The table lists the minimum direct gaps of 13 crystals that contain aluminium, which we calculate with B3PW91 in PySCF 2.15.1. A relaxation with PBEsol provides the crystal structures for these calculations. The formula alone gives the mean atomic mass, so this column is not a calculated result.

<table>
<tr><th>crystal</th><th>structure</th><th>mean atomic mass (u)</th><th>minimum direct gap (eV)</th></tr>
<tr><td>Al4AsP3</td><td>P-43m</td><td>34</td><td>2.51</td></tr>
<tr><td>Al2SbAs</td><td>P3m1</td><td>63</td><td>1.36</td></tr>
<tr><td>Al4Sb3As</td><td>P-43m</td><td>69</td><td>2.13</td></tr>
<tr><td>Al3SbAs2</td><td>P3m1</td><td>59</td><td>1.88</td></tr>
<tr><td>AlB3P4</td><td>P-43m</td><td>23</td><td>2.28</td></tr>
<tr><td>Al4As3P</td><td>Amm2</td><td>45</td><td>2.70</td></tr>
<tr><td>Al2InSb3</td><td>P3m1</td><td>89</td><td>1.78</td></tr>
<tr><td>AlGaCu2O4</td><td>P-3m1</td><td>36</td><td>4.06</td></tr>
<tr><td>Al2InP3</td><td>P3m1</td><td>44</td><td>3.16</td></tr>
<tr><td>AlP</td><td>zinc blende</td><td>29</td><td>4.61</td></tr>
<tr><td>Al3AsP2</td><td>P3m1</td><td>36</td><td>3.67</td></tr>
<tr><td>Al3AsP2</td><td>I-4m2</td><td>36</td><td>3.10</td></tr>
<tr><td>AlInSbP</td><td>P-4m2</td><td>74</td><td>1.28</td></tr>
</table>

The minimum direct gap tends to fall as the mean atomic mass rises: where the mean atomic mass is higher, the minimum direct gap is mostly smaller. The tendency does not hold for AlGaCu2O4 and AlB3P4. Although AlGaCu2O4 has the higher mean atomic mass of the two, 36 u against 23 u, its minimum direct gap of 4.06 eV is larger than the 2.28 eV of AlB3P4. We split the table into the 5 crystals that contain antimony and the others. The mean minimum direct gap is 1.69 eV for the first group and 3.26 eV for the second.